The table below lists the density and volume per atom of 10 crystals that contain lead, which I calculated with CHGNet 0.3.0 in the chgnet package. I took the mean atomic mass directly from the formula, as it did not come out of the calculations.

| crystal | structure | density (g/cm³) | volume per atom (Å³) | mean atomic mass (u) |
|---|---|---|---|---|
| BaTi2PbO6 | P4/mmm | 6.94 | 12.834 | 53.63 |
| TiSnPb2O6 | P4/mmm | 8.42 | 13.356 | 67.70 |
| BaSn2PbO6 | Pmm2 | 7.76 | 14.502 | 67.79 |
| PbZrO3 | cubic perovskite | 7.70 | 14.934 | 69.28 |
| HfSnPb2O6 | P4/mmm | 9.43 | 14.220 | 80.76 |
| ZrPbN2 | P4/nmm | 7.98 | 16.981 | 81.61 |
| Pb8SeS7 | P2/m | 7.37 | 27.596 | 122.56 |
| FePb | P2_13 | 11.14 | 19.608 | 131.52 |
| SnPbTe2 | Pmm2 | 6.97 | 34.618 | 145.28 |
| SnPb4Te4Se | Imm2 | 7.53 | 33.883 | 153.69 |

In terms of volume per atom, SnPbTe2 was at the top with 34.618 Å³ and BaTi2PbO6 at the bottom with 12.834 Å³. There was a general tendency for a larger volume per atom to go with a higher mean atomic mass. This did not hold for BaSn2PbO6 compared with HfSnPb2O6. With a larger volume per atom of 14.502 Å³ against 14.220 Å³, BaSn2PbO6 still had a lower mean atomic mass, 67.79 u against 80.76 u. I split the table into the 5 crystals that contain oxygen and the remainder. The mean volume per atom was 13.969 Å³ for the first group and 26.537 Å³ for the second.

Whether all of these crystals can be made was not something the calculations could show, and a few exist only on paper.